Calculated effective electron mass, minimum direct gap and lattice parameter a are tabulated for 8 crystals of space group I-4. Calculations were done with MS2 in GPAW 26.7.0.

```
crystal     electron mass (mₑ)  minimum direct gap (eV)   a (Å)
In4SeC2S                   0.1                    0.628  5.6200
AlGaAg2Te4                 0.1                    1.037  6.2810
AlGaAg2Se4                 0.1                    1.122  5.9770
Ga4SeC2S                   0.3                    1.667  5.1853
Al4SeC2S                   0.3                    1.771  5.0933
AlGaAg2S4                  0.2                    1.800  5.7468
GeSnSe4                    0.3                    1.913  6.0880
BAsO4                      0.7                    5.401  4.4976
```

A larger effective electron mass mostly goes with a larger minimum direct gap here. The trend is not followed by Ga4SeC2S and AlGaAg2S4. The effective electron mass of Ga4SeC2S is larger (0.3 mₑ, against 0.2 mₑ for AlGaAg2S4), while the minimum direct gap of Ga4SeC2S, at 1.667 eV, is smaller than the 1.800 eV of AlGaAg2S4. Down one group of the periodic table, with all else fixed, the minimum direct gap decreases steadily: AlGaAg2S4 1.800 eV, AlGaAg2Se4 1.122 eV, AlGaAg2Te4 1.037 eV.